This page collects calculated electronic permittivity and band gap for 6 crystals that contain bromine. The calculations used PBE+D3(BJ) as implemented in Quantum ESPRESSO 7.5. Before these calculations, all structures had been relaxed with PBE. Only the mean atomic mass is not a calculated value. It is derived from the formula.

| crystal | structure | electronic relative permittivity | band gap (eV) | mean atomic mass (u) |
|---|---|---|---|---|
| Rb2TeBr6 | Fm-3m | 3.7 | 2.1 | 86 |
| CsRbTeBr6 | F-43m | 3.7 | 2.1 | 92 |
| NaBr | rock salt | 2.8 | 4.1 | 51 |
| CsBr | CsCl type | 2.9 | 4.2 | 106 |
| Na2BrCl | P4/mmm | 2.7 | 4.5 | 40 |
| NaLiBrCl | R3m | 2.9 | 4.5 | 36 |

Averaged over the 3 crystals that contain sodium, the band gap is 4.4 eV. For the rest it is 2.8 eV. Crystals with a higher electronic permittivity mostly have a smaller band gap. NaLiBrCl goes against this tendency. Its electronic permittivity is higher than that of NaBr (2.9 against 2.8), yet its band gap is larger (4.5 eV against 4.1 eV).